The table lists the formation energy, lattice parameter b and effective electron mass of 9 crystals of space group Pm that contain sulfur. All values were calculated with LDA in CP2K.

| crystal | formation energy (eV/atom) | b (Å) | electron mass (mₑ) |
|---|---|---|---|
| Zn2CdHgSeS3 | -0.6118 | 3.95 | 0.062 |
| ZnCd2HgS4 | -0.6186 | 4.00 | 0.082 |
| Zn2CdHgS4 | -0.6721 | 3.91 | 0.091 |
| Ga8Se7S | -0.5896 | 3.71 | 0.118 |
| Mg4Te2SeS | -1.0335 | 4.30 | 0.181 |
| GeSnS2 | -0.4250 | 3.78 | 0.213 |
| In4SeS3 | -0.6036 | 3.97 | 0.215 |
| Al4Te2SeS | -0.5865 | 3.84 | 0.494 |
| Mo4Te7S | -0.3030 | 3.46 | 0.611 |

The formation energy and the lattice parameter b tend to move in opposite directions. There may be exceptions. Not every pair follows the trend. For In4SeS3, the formation energy is -0.6036 eV/atom and the lattice parameter b is 3.97 Å. For Zn2CdHgS4, they are -0.6721 eV/atom and 3.91 Å. So In4SeS3 has the higher formation energy but the larger lattice parameter b.